We look at 13 crystals that contain manganese. Their degree of spin polarisation near the Fermi level, mean nearest-neighbour distance and density were calculated with AM05. The code was SIESTA. Mean atomic mass comes from the formula alone. No calculation is needed.

| crystal | degree of spin polarisation (%) | mean nearest-neighbour distance (Å) | density (g/cm³) | mean atomic mass (u) |
|---|---|---|---|---|
| MgMn (CsCl type) | 43 | 2.768 | 4.03 | 40 |
| MnCrP8 (C2) | 45 | 2.220 | 4.04 | 35 |
| MnSe (zinc blende) | 32 | 2.540 | 4.41 | 67 |
| Mn2NCl (P3m1) | 61 | 1.950 | 5.29 | 40 |
| MnZnSeS (R3m) | 21 | 2.558 | 5.53 | 58 |
| SrMnNO2 (P4/mmm) | 39 | 2.033 | 5.67 | 38 |
| MnCo2Si (Heusler) | 88 | 2.408 | 7.76 | 50 |
| Mn3GaN (Pm-3m) | 26 | 2.020 | 7.95 | 50 |
| MnFe2 (Fmmm) | 43 | 2.390 | 8.65 | 56 |
| MnFe4Co3 (P4/mmm) | 8 | 2.413 | 8.69 | 57 |
| MnInNi2 (Heusler) | 33 | 2.589 | 8.92 | 72 |
| MnNi2Sn (Heusler) | 26 | 2.590 | 9.03 | 73 |
| MnBi (NiAs type) | 2 | 2.821 | 10.02 | 132 |

The highest degree of spin polarisation near the Fermi level in the table belongs to MnCo2Si. The lowest belongs to MnBi. Mean atomic mass and degree of spin polarisation near the Fermi level tend to move in opposite directions. Where the mean atomic mass is higher, the degree of spin polarisation near the Fermi level is usually lower. Compare MnCo2Si with SrMnNO2. MnCo2Si has the higher mean atomic mass: 50 u against 38 u. Its degree of spin polarisation near the Fermi level is higher, though: 88 % against 39 %. Compare also MnInNi2 with MnFe4Co3. The mean atomic mass is higher for MnInNi2 (72 u) than for MnFe4Co3 (57 u). The degree of spin polarisation near the Fermi level of MnInNi2 (33 %) is nevertheless higher than that of MnFe4Co3 (8 %). The mean atomic mass of MnFe2 is 56 u. For MnFe4Co3, it is 57 u, nearly the same. But the degree of spin polarisation near the Fermi level values are 43 % and 8 %.